The table gives calculated maximum zone-centre phonon frequency without LO shift and elastic constant C12 for 6 crystals of two elements. The calculations were done in the chgnet package at the CHGNet 0.3.0 level.

| crystal | max. phonon at Γ, no LO shift (cm⁻¹) | C12 (GPa) |
|---|---|---|
| CoSi2 (fluorite) | 177.43 | 145.8 |
| Cu2O (Pn-3m) | 517.82 | 137.8 |
| GaPt3 (Cu3Au type) | 131.56 | 199.3 |
| TaN (WC type) | 535.68 | 243.5 |
| FeCo (CsCl type) | 192.72 | 161.4 |
| TaAu (P4/mmm) | 117.59 | 162.1 |

The highest elastic constant C12 we found belongs to TaN, at 243.5 GPa. The lowest belongs to Cu2O, at 137.8 GPa. We looked for a link between the maximum zone-centre phonon frequency without LO shift and the elastic constant C12, but in this table there is no clear one.